This log entry collects the maximum zone-centre phonon frequency without LO shift, volume per atom and formation energy of 9 crystals of three elements, calculated at the PET-OMat-S level in UPET. For reference, the mean atomic mass is read off the formula rather than calculated.

```
crystal    structure  max. phonon at Γ, no LO shift (cm⁻¹)  mean atomic mass (u)  volume per atom (Å³)  formation energy (eV/atom)
TaMnAl10        P312                                 392.6                  42.1                 15.37                       -0.14
TiPdSi4         R-3m                                 382.1                  44.4                 16.17                       -0.30
Nb4CN3         Pm-3m                                 505.9                  53.2                 11.15                       -0.82
NiPdSi2         P4mm                                 373.7                  55.3                 13.02                       -0.43
Zn4PbS5       I4/mmm                                 303.4                  62.9                 19.15                       -0.40
ZrTa7Si8        Amm2                                 403.7                  98.9                 16.36                       -0.30
Ag3Pd3Sn2       R-3m                                 170.1                 110.0                 18.00                       -0.26
Pt4Si3Ge         R3m                                 306.7                 117.2                 15.62                       -0.47
GeSnPb12         R3m                                 150.8                 191.3                 41.49                        0.28
```

On the whole, maximum zone-centre phonon frequency without LO shift and volume per atom move in opposite directions. Where the maximum zone-centre phonon frequency without LO shift is higher, the volume per atom is mostly smaller. Compared with NiPdSi2, ZrTa7Si8 has a higher maximum zone-centre phonon frequency without LO shift, 403.7 cm⁻¹ against 373.7 cm⁻¹, and nevertheless a larger volume per atom, 16.36 Å³ against 13.02 Å³.